Table of minimum direct gap, ionisation energy and electron affinity for films that contain zinc

The minimum direct gap, ionisation energy and electron affinity in the following table are calculated values. They were obtained with optB88-vdW in SIESTA 5.4.2 for 8 films that contain zinc. For the structure relaxation, PBEsol was used, which is not the method behind the values shown here.

```
crystal             crystal structure                    film  minimum direct gap (eV)  ionisation energy (eV)  electron affinity (eV)
MgZnCdP2(11-20)                     –  8 Å, Cd at the surface                      0.4                    4.45                    4.04
MgZn2P2(11-20)                      –  8 Å, Zn at the surface                      1.0                    4.70                    3.69
BaZnSO(100)                      Cmcm                   9.8 Å                      2.3                    4.30                    2.05
MgZnHg3Te5(100)                  Imm2                   4.5 Å                      1.8                    5.37                    3.54
Zn4CdTe2Se3(11-20)                R3m                   4.2 Å                      2.7                    5.70                    3.05
MgZnPI(11-20)                    P3m1                   8.5 Å                      1.8                    5.63                    3.90
ZnSnSb2(110)                    I-42d                   4.4 Å                      0.8                    4.83                    4.30
ZnSiN2(11-20)                     R3m                   4.6 Å                      1.5                    5.63                    4.56
```

Of all crystals in the table, Zn4CdTe2Se3(11-20) has the largest minimum direct gap (2.7 eV), and MgZnCdP2(11-20) has the smallest minimum direct gap (0.4 eV). In most cases, the crystals whose minimum direct gap is larger are those whose electron affinity is smaller. Not every pair fits. Take ZnSiN2(11-20) (minimum direct gap 1.5 eV, electron affinity 4.56 eV) and MgZnCdP2(11-20) (minimum direct gap 0.4 eV, electron affinity 4.04 eV): ZnSiN2(11-20) has the larger minimum direct gap, yet its electron affinity is larger. On average, the minimum direct gap is 1.1 eV for the 3 crystals that contain phosphorus. For the remaining crystals it is 1.8 eV.